For 14 crystals of three elements, the minimum direct gaps were calculated with B3LYP, using PySCF. The values are collected below. The crystal structures were relaxed beforehand with PBE, a different method from the one used for these values. Mean atomic masses are given for comparison. They follow from the formula and are not an output of the calculations.

```json
[
  {"crystal": "Cd3HgSe4 (Pm)", "minimum direct gap (eV)": 1.18, "mean atomic mass (u)": 106.71},
  {"crystal": "Pb2TeS (Pm)", "minimum direct gap (eV)": 1.48, "mean atomic mass (u)": 143.51},
  {"crystal": "Pb3SeS2 (P-3m1)", "minimum direct gap (eV)": 1.54, "mean atomic mass (u)": 127.45},
  {"crystal": "Ga4As3P (P-43m)", "minimum direct gap (eV)": 1.59, "mean atomic mass (u)": 66.83},
  {"crystal": "B4As3N (Pmm2)", "minimum direct gap (eV)": 1.68, "mean atomic mass (u)": 35.25},
  {"crystal": "In2CdSe4 (I-42m)", "minimum direct gap (eV)": 1.82, "mean atomic mass (u)": 93.99},
  {"crystal": "HfPtGe (half-Heusler)", "minimum direct gap (eV)": 2.08, "mean atomic mass (u)": 148.73},
  {"crystal": "Al3InAs4 (P-43m)", "minimum direct gap (eV)": 2.41, "mean atomic mass (u)": 61.93},
  {"crystal": "Al3SbAs2 (I-4m2)", "minimum direct gap (eV)": 2.44, "mean atomic mass (u)": 58.76},
  {"crystal": "Al3SbAs2 (Imm2)", "minimum direct gap (eV)": 2.55, "mean atomic mass (u)": 58.76},
  {"crystal": "Al4As3P (P-43m)", "minimum direct gap (eV)": 2.94, "mean atomic mass (u)": 45.46},
  {"crystal": "Al3AsP2 (P3m1)", "minimum direct gap (eV)": 3.72, "mean atomic mass (u)": 36.30},
  {"crystal": "GaAlN2 (P3m1)", "minimum direct gap (eV)": 4.26, "mean atomic mass (u)": 31.18},
  {"crystal": "SiGeO4 (F-43m)", "minimum direct gap (eV)": 6.37, "mean atomic mass (u)": 27.45}
]
```

The minimum direct gap and the mean atomic mass tend to run against each other. A larger minimum direct gap usually comes with a lower mean atomic mass. One case against the tendency: Al3SbAs2 (I-4m2) has a minimum direct gap of 2.44 eV and B4As3N one of 1.68 eV, but the mean atomic mass of Al3SbAs2 (I-4m2) (58.76 u) is higher than that of B4As3N (35.25 u). HfPtGe and Cd3HgSe4 also go against the trend. HfPtGe has the larger minimum direct gap (2.08 eV against 1.18 eV), yet its mean atomic mass is higher (148.73 u against 106.71 u).